The following table collects the calculated minimum direct gaps of 15 crystals of space group P4/mmm. The calculations were carried out in the unnamed code at the r2SCAN level. The geometries on which these values rest were obtained by relaxation with PBEsol. The column of mean atomic masses does not derive from the calculations. It follows from the composition given by the formula.

| crystal | minimum direct gap (eV) | mean atomic mass (u) |
|---|---|---|
| RbTlPb2I6 | 1.7 | 146.56 |
| NaTlPb2I6 | 1.6 | 140.32 |
| Ba2NaTlI6 | 3.2 | 126.34 |
| NaTlSn2I6 | 0.3 | 122.62 |
| Hf2SnPb3O9 | 3.0 | 82.75 |
| ZrHf2Pb3O9 | 2.9 | 80.92 |
| Ba3ZrHf2O9 | 4.1 | 66.95 |
| Ti2SnPb3O9 | 2.1 | 65.34 |
| Ba3ZrSn2O9 | 2.6 | 58.98 |
| Sr3ZrHf2O9 | 4.3 | 57.00 |
| Ba2ScNbO6 | 1.0 | 50.85 |
| WMoO6 | 0.6 | 46.97 |
| Mg3ZrHf2O9 | 1.8 | 44.34 |
| BaCaTi2O6 | 2.5 | 36.91 |
| CaF2 | 6.4 | 26.02 |

No systematic dependence of the minimum direct gap on the mean atomic mass can be discerned among the crystals listed. The largest minimum direct gap in the table belongs to CaF2, with 6.4 eV, and the smallest to NaTlSn2I6, with 0.3 eV.